The table lists shear modulus and lattice parameter a for 15 crystals of space group Imm2 that contain selenium, calculated with PBEsol in the unnamed plane-wave code.

| crystal | shear modulus (GPa) | a (Å) |
|---|---|---|
| Cu2GeSe2S | 29 | 3.91 |
| Mg4CdSe4S | 15 | 4.19 |
| Be4HgSe4S | 41 | 3.67 |
| MgBe4Se4S | 40 | 3.66 |
| Zn4CdTeSe4 | 24 | 4.09 |
| Be4CdSe4S | 42 | 3.67 |
| Ca3MgSe4 | 12 | 4.81 |
| Zn3TeSeS | 28 | 4.03 |
| Zn3Hg2Se5 | 22 | 4.10 |
| Zn3Te2Se | 26 | 4.20 |
| Cd2HgSeS2 | 16 | 4.19 |
| Cd4HgSe5 | 15 | 4.31 |
| MgCdHg3Se5 | 14 | 4.32 |
| Hg3TeSeS | 14 | 4.38 |
| Mg2Zn2CdSe5 | 19 | 4.12 |

No crystal in the table exceeds Be4CdSe4S in shear modulus (42 GPa), and none falls below Ca3MgSe4 (12 GPa). Crystals with a larger lattice parameter a tend to have a lower shear modulus. Not every pair fits. Although the lattice parameter a of Zn3Te2Se is larger than that of Mg2Zn2CdSe5 (4.20 Å, 4.12 Å), its shear modulus, 26 GPa, is higher than the 19 GPa of Mg2Zn2CdSe5. Mean shear modulus: 41 GPa for the 3 crystals that contain beryllium, 20 GPa for the remaining ones. These results say nothing about whether every crystal listed can be made. Some have only been proposed on paper.